**Mean nearest-neighbour distance and work function in films with (0001) faces**

GPAW calculations with LDA provided the mean nearest-neighbour distance and work function of the 15 films with (0001) faces in the table.

```
crystal,crystal structure,film,mean nearest-neighbour distance (Å),work function (eV)
Li(0001),–,"10 Å, Li at the surface",2.94,3.5
Hf(0001),P6/mmm,13.1 Å,2.84,3.5
LiSc(0001),–,"10 Å, Sc at the surface",3.05,3.9
Li2Mg(0001),–,"15 Å, Mg at the surface",3.01,4.0
Tl3Pb(0001),P6_3/mmc,11.2 Å,3.32,4.0
NbSi2(0001),–,"9 Å, Nb at the surface",2.55,4.2
KMo3S3(0001),P6_3/m,6.6 Å,2.50,4.3
Li2Ag(0001),–,"15 Å, Ag at the surface",2.76,4.4
TaNbSi4(0001),–,"9 Å, Ta at the surface",2.56,4.4
MoSi2(0001),P6_222,13.1 Å,2.49,4.5
In3Ni2(0001),P-3m1,5.2 Å,2.62,4.6
Cu3Sn(0001),P6_3/mmc,4.2 Å,2.54,4.8
LiAu(0001),–,"10 Å, Au at the surface",2.55,4.8
Ge2Sn2Cl(0001),–,"14 Å, H-capped, Cl at the surface",2.43,6.2
Ge2Sn2F(0001),–,"14 Å, H-capped, F at the surface",2.27,7.3
```

Among the crystals, the 3 that contain tin average 6.1 eV in work function, against 4.2 eV for the remainder. Where the mean nearest-neighbour distance is larger, the work function is mostly smaller. Although In3Ni2(0001) has a larger mean nearest-neighbour distance than KMo3S3(0001) (2.62 Å and 2.50 Å), its work function of 4.6 eV is larger than the 4.3 eV of KMo3S3(0001).